This table holds calculated density and lattice parameter a for 8 crystals of space group P-43m that contain nitrogen. The calculations used GFN1-xTB and were run in tblite. The mean atomic mass in the table is not a result of the calculations. It follows from the formula of each crystal.

| crystal | density (g/cm³) | mean atomic mass (u) | a (Å) |
|---|---|---|---|
| AlB3N4 | 3.3 | 14.4 | 3.868 |
| Ga4AsN3 | 5.4 | 49.5 | 4.955 |
| B4SbN3 | 4.9 | 25.9 | 4.112 |
| Ga3SbN4 | 5.9 | 48.4 | 4.771 |
| In4As3N | 5.9 | 87.3 | 5.817 |
| Ga4SbN3 | 5.6 | 55.3 | 5.074 |
| Ga4As3N | 5.2 | 64.7 | 5.506 |
| Al4As3N | 3.8 | 43.3 | 5.326 |

Crystals with a higher mean atomic mass mostly have a larger lattice parameter a as well. An exception to this is Ga4AsN3. Its mean atomic mass (49.5 u) is higher than that of Al4As3N (43.3 u), yet its lattice parameter a (4.955 Å) is smaller than the 5.326 Å of Al4As3N. Along Al4As3N 5.326 Å, Ga4As3N 5.506 Å, In4As3N 5.817 Å, where one element moves down its group, the lattice parameter a rises step by step.